Computed Young's modulus, Poisson's ratio and elastic constant C12 for crystals that contain selenium

For 9 crystals that contain selenium, the Young's modulus, Poisson's ratio and elastic constant C12 were calculated in MACE with MACE-MPA-0, and the table collects the results.

| crystal | structure | Young's modulus (GPa) | Poisson's ratio | C12 (GPa) |
|---|---|---|---|---|
| NaLi3TiSe4 | P-43m | 19.9 | 0.359 | 14 |
| CaCu2SnSe4 | I-42m | 26.1 | 0.407 | 47 |
| Hg5Se2S3 | R3m | 36.7 | 0.358 | 38 |
| Hg4Te2SeS | P3m1 | 36.8 | 0.339 | 33 |
| Mg4TeSe3 | R3m | 44.8 | 0.339 | 34 |
| MgSnSeC | R3m | 45.3 | 0.360 | 33 |
| HgCdSe2 | P4/mmm | 55.5 | 0.324 | 41 |
| AlGaSe3 | R3c | 56.0 | 0.352 | 61 |
| Ba4Se3S | Pm-3m | 60.4 | 0.262 | 20 |

Of all entries, the elastic constant C12 was highest for AlGaSe3 (61 GPa) and lowest for NaLi3TiSe4 (14 GPa). We saw no clear link between the elastic constant C12 and the Young's modulus of these crystals.